LDA calculations in GPAW 26.7.0 give the maximum atomic spin moment and maximum gap near the Fermi level of the 16 point defects in crystals that contain oxygen listed here. The structures were relaxed beforehand with r2SCAN.

```json
[
  {"crystal": "MgZn2O3", "crystal structure": "P-3m1", "defect": "Zn vacancy, cell of 23 atoms", "max. spin moment of an atom (μB)": 0.2, "max. gap near the Fermi level (eV)": 2.154},
  {"crystal": "TiSiO4", "crystal structure": "F-43m", "defect": "Si vacancy, cell of 23 atoms", "max. spin moment of an atom (μB)": 0.5, "max. gap near the Fermi level (eV)": 3.469},
  {"crystal": "LiIO3", "crystal structure": "P6_3", "defect": "W-doped, cell of 30 atoms", "max. spin moment of an atom (μB)": 0.1, "max. gap near the Fermi level (eV)": 3.284},
  {"crystal": "BaTiSi3O9", "crystal structure": "P-6c2", "defect": "H interstitial, cell of 29 atoms", "max. spin moment of an atom (μB)": 0.5, "max. gap near the Fermi level (eV)": 3.596},
  {"crystal": "Ca3WO6", "crystal structure": "P2_1/c", "defect": "8.33% Cl", "max. spin moment of an atom (μB)": 0.5, "max. gap near the Fermi level (eV)": 2.893},
  {"crystal": "LiNbO3", "crystal structure": "R3c", "defect": "Pt-doped, cell of 40 atoms", "max. spin moment of an atom (μB)": 0.4, "max. gap near the Fermi level (eV)": 1.714},
  {"crystal": "SiGeO4", "crystal structure": "Cm", "defect": "25% B", "max. spin moment of an atom (μB)": 0.3, "max. gap near the Fermi level (eV)": 4.204},
  {"crystal": "Hf2GeSnO6", "crystal structure": "–", "defect": "Nb-doped, sheet, cell of 30 atoms", "max. spin moment of an atom (μB)": 0.5, "max. gap near the Fermi level (eV)": 2.188},
  {"crystal": "Mg4ZnCdO6", "crystal structure": "P2/m", "defect": "Mg vacancy (site 2 of 2), cell of 23 atoms", "max. spin moment of an atom (μB)": 0.2, "max. gap near the Fermi level (eV)": 2.289},
  {"crystal": "Sc2Si2O7", "crystal structure": "C2/m", "defect": "Sc vacancy, cell of 32 atoms", "max. spin moment of an atom (μB)": 0.3, "max. gap near the Fermi level (eV)": 4.196},
  {"crystal": "InBO3", "crystal structure": "R-3c", "defect": "In vacancy, cell of 39 atoms", "max. spin moment of an atom (μB)": 0.2, "max. gap near the Fermi level (eV)": 2.818},
  {"crystal": "Ba2ZnGe2O7", "crystal structure": "P-42_1m", "defect": "Sb-doped, cell of 24 atoms", "max. spin moment of an atom (μB)": 0.1, "max. gap near the Fermi level (eV)": 1.578},
  {"crystal": "ZrO2", "crystal structure": "Pca2_1", "defect": "25% Cd", "max. spin moment of an atom (μB)": 0.3, "max. gap near the Fermi level (eV)": 3.358},
  {"crystal": "SiO2", "crystal structure": "I-42d", "defect": "Bi-doped, cell of 48 atoms", "max. spin moment of an atom (μB)": 0.1, "max. gap near the Fermi level (eV)": 3.982},
  {"crystal": "BiSb3Br4O4", "crystal structure": "–", "defect": "Sn-doped, sheet, cell of 24 atoms", "max. spin moment of an atom (μB)": 0.2, "max. gap near the Fermi level (eV)": 0.756},
  {"crystal": "GeO2", "crystal structure": "P3_121", "defect": "Zn-doped, cell of 27 atoms", "max. spin moment of an atom (μB)": 0.3, "max. gap near the Fermi level (eV)": 2.863}
]
```

Across this table, maximum atomic spin moment and maximum gap near the Fermi level are not clearly related. The largest maximum gap near the Fermi level in the table belongs to SiGeO4 with 25% B, 4.204 eV, the smallest to Sn-doped BiSb3Br4O4, 0.756 eV. Similar maximum gap near the Fermi level does not mean similar maximum atomic spin moment: Ca3WO6 with 8.33% Cl and Zn-doped GeO2 have 2.893 eV and 2.863 eV, but 0.5 μB and 0.3 μB. The mean maximum gap near the Fermi level is 3.889 eV among the 5 crystals that contain silicon and 2.354 eV among the rest.